# A comparison of minimum optical phonon frequency, Poisson's ratio and density in crystals of space group P6_3/mmc

Calculations with MACE-MPA-0 in MACE provided the minimum optical phonon frequency, Poisson's ratio and density of 11 crystals of space group P6_3/mmc, which are presented in the following table. The mean atomic mass is determined by the formula of each crystal and is therefore independent of the calculations.

```
crystal   min. optical phonon at Γ (cm⁻¹)  mean atomic mass (u)  Poisson's ratio  density (g/cm³)
BaMnS3                                 45                  57.7             0.40             4.34
In2Cd2O5                               21                  59.4             0.40             6.43
HfTa3C2                                19                 124.2             0.39            14.46
LiYO2                                  16                  32.0             0.39             3.41
VCoGe                                  52                  60.8             0.36             8.17
LiCuSn                                 35                  63.1             0.35             6.09
ZrInNi2                                82                  80.9             0.31             8.24
Hf2RuC                                 35                 117.5             0.31            12.86
Ti2AlB                                 85                  33.4             0.30             3.79
Ti2In                                  50                  70.2             0.29             6.29
C                                     565                  12.0             0.12             3.46
```

The mean Poisson's ratio is 0.27 for the 3 entries that contain carbon and 0.35 for all other entries. On the whole, a higher Poisson's ratio is accompanied by a lower minimum optical phonon frequency. An exception is VCoGe. Its Poisson's ratio (0.36) is higher than that of Hf2RuC (0.31), yet its minimum optical phonon frequency, 52 cm⁻¹, is higher than the 35 cm⁻¹ of Hf2RuC.